**Maximum gap near the Fermi level, change in volume per atom and distance to the site's neighbours computed for point defects in crystals that contain silicon**

The following table reports the maximum gap near the Fermi level, change in volume per atom and distance to the site's neighbours of 14 point defects in crystals that contain silicon. All values were computed at the PBEsol level with the unnamed code.

```
crystal     crystal structure                      defect  max. gap near the Fermi level (eV)  change in volume (%)  mean distance to neighbours (Å)
ZrHfSi2O8                  Cm                       25% V                                2.02                   2.6                            1.941
SiC                       R3m   V-doped, cell of 70 atoms                                1.38                   0.4                            1.954
Si2CO6                     C2                     16.7% B                                6.04                   1.2                            1.452
Cs2SiF6                 Fm-3m  Ge-doped, cell of 36 atoms                                6.62                   0.8                            1.818
TiSi2O6                  C222  Yb-doped, cell of 36 atoms                                3.69                   3.0                            2.042
Bi2SiO5                Cmc2_1  Se-doped, cell of 32 atoms                                2.28                   6.1                            2.197
SiGe              zinc blende  Bi-doped, cell of 54 atoms                                0.27                   1.5                            2.677
MgSiO3                   Cmcm  Ge-doped, cell of 30 atoms                                4.32                   2.1                            1.893
ZnSiN2                  I-42d  Mg-doped, cell of 40 atoms                                3.23                   0.4                            2.055
Si15Ge                     Cm  In-doped, cell of 48 atoms                                0.21                   1.2                            2.562
ZnGa2SiAs4              I-42m  Ge-doped, cell of 40 atoms                                0.57                   0.9                            2.493
ZnCdSi2P4                 I-4  Sb-doped, cell of 40 atoms                                0.47                   2.0                            2.668
HfSiO4                  P-6m2   P-doped, cell of 36 atoms                                2.47                  −3.3                            2.219
BeAg2SiS4                 I-4  Sn-doped, cell of 40 atoms                                1.67                   2.1                            2.412
```

- Of all entries, Ge-doped Cs2SiF6 shows the largest maximum gap near the Fermi level, 6.62 eV, and In-doped Si15Ge the smallest, 0.21 eV.
- For most of the crystals, a larger maximum gap near the Fermi level goes together with a smaller distance to the site's neighbours.
- Not all crystals follow this pattern. The maximum gap near the Fermi level is larger for P-doped HfSiO4 (2.47 eV) than for V-doped SiC (1.38 eV), whereas the distance to the site's neighbours of P-doped HfSiO4 (2.219 Å) is larger than that of V-doped SiC (1.954 Å).